**Maximum atomic spin moment and gap between filled and empty levels calculated for point defects in crystals that contain indium**

A table of 7 point defects in crystals that contain indium is given below, with the maximum atomic spin moment and gap between filled and empty levels of each. These quantities were computed with PBE+D4, and VASP 6.6.1 was used for the calculations. A different method, PBE, had been used to relax the crystal structures before these calculations were made.

```
crystal,crystal structure,defect,max. spin moment of an atom (μB),gap between filled and empty levels (eV)
LuGaIn2O6,R3,"Ga vacancy, cell of 39 atoms",0.33,0.00
InGaZnO4,R3m,"N-doped, cell of 28 atoms",0.39,0.00
InAlN2,R3m,"Al vacancy, cell of 27 atoms",0.40,0.04
In2TeSe,–,"25% P, sheet",0.19,0.09
AlGaInN3,Cm,"In vacancy (site 1 of 2), cell of 23 atoms",0.52,0.10
InAgO2,R-3m,"Ag-on-In antisite, cell of 28 atoms",0.60,0.29
AlInO3,Imma,16.7% N,0.54,0.65
```

The 3 crystals that contain gallium have a mean gap between filled and empty levels of 0.03 eV. For the others, a mean of 0.27 eV is found. In general, the gap between filled and empty levels tends to be larger where the maximum atomic spin moment is larger. This is a tendency, not a strict rule. The trend does not hold everywhere. Compared with In2TeSe with 25% P, N-doped InGaZnO4 has a larger maximum atomic spin moment (0.39 μB against 0.19 μB), but its gap between filled and empty levels is smaller (0.00 eV against 0.09 eV).